## Calculated values of maximum shift of a host atom, outward shift of the neighbours and defect formation energy for carbon vacancies in crystals that contain carbon

Calculations with PBEsol, performed in GPAW 26.7.0, yield the maximum shift of a host atom, outward shift of the neighbours and defect formation energy of the 8 carbon vacancies in crystals that contain carbon listed below.

```
crystal   crystal structure                                                               defect  max. shift of a host atom (Å)  mean outward shift of neighbours (Å)  defect formation energy (eV)
Si3C                   P3m1                                          C vacancy, cell of 35 atoms                          1.484                                 -0.24                          -2.2
Si2GeC                 P3m1  C vacancy, +2% biaxial strain in the (0001) plane, cell of 35 atoms                          1.452                                 -0.24                          -1.0
Si5Ge2C3                 C2                            C vacancy (site 1 of 2), cell of 29 atoms                          1.245                                 -0.18                           2.2
WSiC2                  P3m1                   C vacancy (next to 1 Si and 3 W), cell of 31 atoms                          0.213                                 -0.18                           0.7
HfTaC2               P4/mmm                  C vacancy (next to 4 Hf and 2 Ta), cell of 31 atoms                          0.136                                  0.07                           1.2
TiTaC                  P3m1                                          C vacancy, cell of 26 atoms                          0.098                                  0.07                           2.4
SiC                   I-4m2   C vacancy, +1% biaxial strain in the (001) plane, cell of 31 atoms                          0.076                                 -0.01                           4.0
Ga4C3                  R-3m                            C vacancy (6-fold site), cell of 27 atoms                          0.060                                 -0.05                           0.2
```

Of the crystals listed, 5 contain silicon. Their mean outward shift of the neighbours is -0.17 Å, while that of the others is 0.03 Å. The outward shift of the neighbours and the maximum shift of a host atom tend to move in opposite directions across the table. The tendency does not hold for the C vacancy in HfTaC2 and the C vacancy in Ga4C3. With an outward shift of the neighbours of 0.07 Å, the C vacancy in HfTaC2 exceeds the C vacancy in Ga4C3 (-0.05 Å), but the maximum shift of a host atom of the C vacancy in HfTaC2, 0.136 Å, is larger than that of the C vacancy in Ga4C3, 0.060 Å.

Only neutral defects are treated, and the pure elements serve as the source and sink of the exchanged atoms.